## Films with (001) faces: calculated surface energy and mean nearest-neighbour distance

Using GPAW with PBEsol, we calculated the surface energy and mean nearest-neighbour distance of 14 films with (001) faces, and the results are collected in the table.

```
crystal        crystal structure    film  surface energy (J/m²)  mean nearest-neighbour distance (Å)
Sn(001)                 I4_1/amd   4.0 Å                  0.592                                2.934
YP(001)                rock salt  14.0 Å                  0.850                                2.768
TiSi2(001)                  Fddd   8.5 Å                  2.142                                2.510
Ni2Mo(001)                  Immm  15.2 Å                  2.943                                2.509
LiCl(001)              rock salt   7.7 Å                  0.178                                2.490
PtGe(001)                   Pnma  15.2 Å                  1.386                                2.485
Ga3Os(001)              P4_2/mnm   6.7 Å                  2.089                                2.467
CoNi2Si6(001)               Immm   5.7 Å                  1.720                                2.305
InN(001)               rock salt   4.7 Å                  0.930                                2.290
ScInN2(001)             I4_1/amd   6.8 Å                  1.111                                2.201
NiS2(001)                   Pa-3   5.5 Å                  0.347                                2.172
Hf2NbN3(001)                Immm   9.5 Å                  2.920                                2.168
ZnO(001)               rock salt  10.7 Å                  0.786                                2.120
ZrHfO4(001)                 P2_1  15.7 Å                  2.606                                2.035
```

Comparing mean nearest-neighbour distance with surface energy across the entries reveals no clear pattern. Ni2Mo(001) has the highest surface energy in the table, at 2.943 J/m², and LiCl(001) the lowest, at 0.178 J/m². NiS2(001) and Hf2NbN3(001) have nearly the same mean nearest-neighbour distance (2.172 Å and 2.168 Å) but clearly different surface energy: 0.347 J/m² against 2.920 J/m².